## Calculated minimum direct gaps for crystals of two elements

This table holds calculated minimum direct gaps for 11 crystals of two elements. The method is r2SCAN+D4, and the program is VASP 6.6.1. All structures were first relaxed with PBEsol. The calculations here then started from them. The mean atomic mass is not a calculated result. It follows from the formula.

```
crystal    structure  mean atomic mass (u)  minimum direct gap (eV)
AgCl        wurtzite                    72                    1.551
LiCl        wurtzite                    21                    6.704
Al2S3           R-3c                    30                    3.214
SiC           P6_3mc                    20                    3.555
LaCl3         P6_3/m                    61                    4.629
SrTe       rock salt                   108                    2.806
SiC      zinc blende                    20                    5.053
GaN         wurtzite                    42                    2.337
ZnSe        wurtzite                    72                    1.999
Al2Se3          R-3c                    58                    2.097
TeO2        P4_32_12                    53                    3.372
```

The minimum direct gap ranges from 1.551 eV for AgCl up to 6.704 eV for LiCl. Crystals with a higher mean atomic mass mostly have a smaller minimum direct gap. LaCl3 and Al2S3 go against this. LaCl3 has the higher mean atomic mass, 61 u to 30 u, while its minimum direct gap of 4.629 eV is larger than the 3.214 eV of Al2S3. Another pair that does not fit is SrTe and Al2Se3. With 108 u against 58 u, SrTe has the higher mean atomic mass. Its minimum direct gap, however, is larger: 2.806 eV for SrTe against 2.097 eV for Al2Se3.